## Crystals of space group Imm2 that contain sulfur: calculated longitudinal speed of sound, band gap and Young's modulus

For 15 crystals of space group Imm2 that contain sulfur, the table reports longitudinal speed of sound, band gap and Young's modulus. All entries come from PBEsol calculations run in the unnamed plane-wave code.

| crystal | longitudinal speed of sound (km/s) | band gap (eV) | Young's modulus (GPa) |
|---|---|---|---|
| MgZn4S5 | 5.518 | 2.26 | 78.89 |
| Mg4CdSe4S | 4.438 | 2.05 | 42.10 |
| Mg2Zn2CdS5 | 5.261 | 2.05 | 61.44 |
| Mg2ZnCd2S5 | 4.939 | 1.92 | 53.99 |
| Zn3SeS2 | 5.027 | 1.70 | 85.34 |
| Be4HgSe4S | 4.962 | 1.62 | 104.87 |
| MgZn4S4O | 5.603 | 1.58 | 86.81 |
| Zn3TeSeS | 4.380 | 1.05 | 73.47 |
| Cd3SeS2 | 3.953 | 0.77 | 46.09 |
| Cd3TeSeS | 3.578 | 0.44 | 41.46 |
| MgCdHg3S5 | 3.670 | 0.34 | 45.36 |
| Cd2HgSeS2 | 3.623 | 0.21 | 44.69 |
| Ag2GeTeS2 | 3.823 | 0.00 | 43.74 |
| LiIn2BiSeS | 3.045 | 0.00 | 35.17 |
| Hg3TeSeS | 2.938 | 0.00 | 37.30 |

Band gap and longitudinal speed of sound tend to rise together here: where the band gap is larger, the longitudinal speed of sound is usually higher too. For Mg4CdSe4S (band gap 2.05 eV, longitudinal speed of sound 4.438 km/s) and MgZn4S4O (band gap 1.58 eV, longitudinal speed of sound 5.603 km/s), the tendency fails: the larger band gap belongs to Mg4CdSe4S, yet its longitudinal speed of sound is lower. Cd3TeSeS is another exception: its band gap is larger than that of Ag2GeTeS2 (0.44 eV vs. 0.00 eV), yet its longitudinal speed of sound is lower (3.578 km/s vs. 3.823 km/s). Along the series Zn3TeSeS 1.05 eV, Cd3TeSeS 0.44 eV, Hg3TeSeS 0.00 eV, only one element changes, moving down its group, and the band gap falls at each step.